Below are the estimated Vickers hardness, elastic constant C13, elastic constant C12 and longitudinal speed of sound of 11 crystals that contain indium. The values are results of PBEsol calculations carried out with the unnamed plane-wave code.

```
crystal      structure  estimated Vickers hardness (GPa)  C13 (GPa)  C12 (GPa)  longitudinal speed of sound (km/s)
Ga2In5N7           R3m                              8.95      86.56      100.0                               5.768
AlIn4As5           R3m                              4.25      33.07       39.7                               4.255
In5Sb3P2           R3m                              3.39      28.73       35.1                               3.826
GaIn5P6           P31m                              5.18      37.10       49.7                               4.944
AlGa3In2Sb6       P3m1                              3.75      23.31       33.1                               3.854
GaIn4P5            R3m                              5.21      39.17       45.1                               4.966
Ga3In2Sb5          R3m                              3.74      26.05       30.9                               3.777
AlGa3InP5          R3m                              6.90      41.55       49.0                               5.973
In5SbAs3P          R3m                              3.71      31.64       38.7                               3.978
AlGaIn2Sb4         R3m                              3.56      26.38       31.9                               3.832
Al2In4Sb5P        P3m1                              3.46      25.95       36.2                               3.928
```

- The longitudinal speed of sound ranges from 3.777 km/s for Ga3In2Sb5 to 5.973 km/s for AlGa3InP5.
- There is a tendency for the longitudinal speed of sound to be higher in crystals whose elastic constant C12 is higher.
- Ga2In5N7 has a higher elastic constant C12 than AlGa3InP5 (100.0 GPa against 49.0 GPa), but its longitudinal speed of sound is lower (5.768 km/s against 5.973 km/s).
- For GaIn5P6 and AlGa3InP5, the elastic constant C12 is nearly the same (49.7 GPa, 49.0 GPa), whereas the longitudinal speed of sound is 4.944 km/s for GaIn5P6 and 5.973 km/s for AlGa3InP5.
- The 6 crystals that contain antimony have a mean longitudinal speed of sound of 3.866 km/s. For the others, the mean is 5.181 km/s.